## Computed volume per atom and density for crystals that contain tungsten

Below are 13 crystals that contain tungsten with their volume per atom and density. We computed them with PBEsol, using VASP.

| crystal | structure | volume per atom (Å³) | density (g/cm³) |
|---|---|---|---|
| Ti3WO8 | Cmmm | 10.62 | 5.9 |
| WMo3C4 | Imm2 | 10.21 | 10.6 |
| ZrW2N3 | Immm | 10.53 | 13.2 |
| WMoB4 | P6_3mc | 9.05 | 9.9 |
| Re2WO9 | P4/mmm | 13.51 | 7.2 |
| BaW2S6 | C2/m | 24.29 | 5.3 |
| NbV2WSe8 | Imm2 | 20.92 | 6.7 |
| TaWC2 | C2/m | 10.65 | 15.2 |
| TaWTe3Se | Pm | 24.13 | 9.5 |
| WMoSi4 | Cmme | 13.33 | 8.1 |
| NbW3Mo2 | Amm2 | 15.83 | 14.6 |
| Ti2WSiO8 | Pm | 9.92 | 6.1 |
| AlWO4 | C2/m | 9.94 | 7.6 |

In density, BaW2S6 sits at the bottom with 5.3 g/cm³. TaWC2 sits at the top with 15.2 g/cm³. The volume per atom and the density show no clear relation in this table. Divide the mean atomic mass in u by the volume per atom in Å³. Multiplying by 1.6605 gives the density in g/cm³. Ti3WO8 and TaWC2 match closely in volume per atom, at 10.62 Å³ and 10.65 Å³. In density they differ clearly, at 5.9 g/cm³ and 15.2 g/cm³. The 4 crystals that contain oxygen have a mean density of 6.7 g/cm³. For the others, the mean is 10.3 g/cm³.